Crystals of space group Pnma that contain tin: band gaps

This table holds calculated band gaps for 7 crystals of space group Pnma that contain tin. The method was PBE, and the program was GPAW 26.7.0. Geometry relaxation was done separately, using PBEsol. The column of mean atomic mass needs no calculation. The formula fixes it.

| crystal | band gap (eV) | mean atomic mass (u) |
|---|---|---|
| SnSO4 | 3.929 | 36 |
| SnSeO4 | 2.717 | 44 |
| Al2SnO5 | 2.616 | 32 |
| SnTeO4 | 1.548 | 52 |
| CePtSn | 0.000 | 151 |
| PdSn | 0.000 | 113 |
| SnSe | 0.000 | 99 |

Only one element is swapped, moving down its group. The band gap goes down step by step: SnSO4 3.929 eV, SnSeO4 2.717 eV, SnTeO4 1.548 eV. In most cases, where the band gap is larger, the mean atomic mass is lower. The trend fails for SnSO4 against Al2SnO5. Band gap: 3.929 eV and 2.616 eV. Mean atomic mass: 36 u and 32 u. The mean atomic mass of SnSO4 is higher despite the larger band gap.